Below are the effective hole mass, minimum direct gap and effective electron mass of 10 crystals that contain tin. All values were calculated with r2SCAN in GPAW. The structures had been relaxed beforehand with rev-vdW-DF2.

```
crystal    structure  hole mass (mₑ)  minimum direct gap (eV)  electron mass (mₑ)
SnPbCl4         P2/m             1.3                     2.85                0.55
SnPbBr4         P2/m             1.0                     2.48                0.42
GeSnO2        Cmc2_1             1.0                     2.46                0.44
SnPbI4          P2/m             0.8                     2.25                0.34
Sn4SeS3           Pm             0.5                     1.13                0.23
GeSnS2        P4/nmm             0.4                     0.43                0.31
PtSn3Se8        C2/m             0.3                     1.10                0.36
GeSnTeSe      Pmc2_1             0.3                     0.69                0.18
Sn4Te2SeS         Pm             0.2                     0.90                0.21
SnSe            Cmcm             0.1                     0.55                0.20
```

The effective electron mass ranged from 0.18 mₑ for GeSnTeSe to 0.55 mₑ for SnPbCl4. Crystals with a larger effective hole mass mostly had a larger effective electron mass as well. One exception was Sn4SeS3: its effective hole mass was larger than that of PtSn3Se8 (0.5 mₑ against 0.3 mₑ), yet its effective electron mass was smaller (0.23 mₑ against 0.36 mₑ). The mean effective electron mass was 0.24 mₑ for the 5 crystals that contain selenium, against 0.41 mₑ for the rest.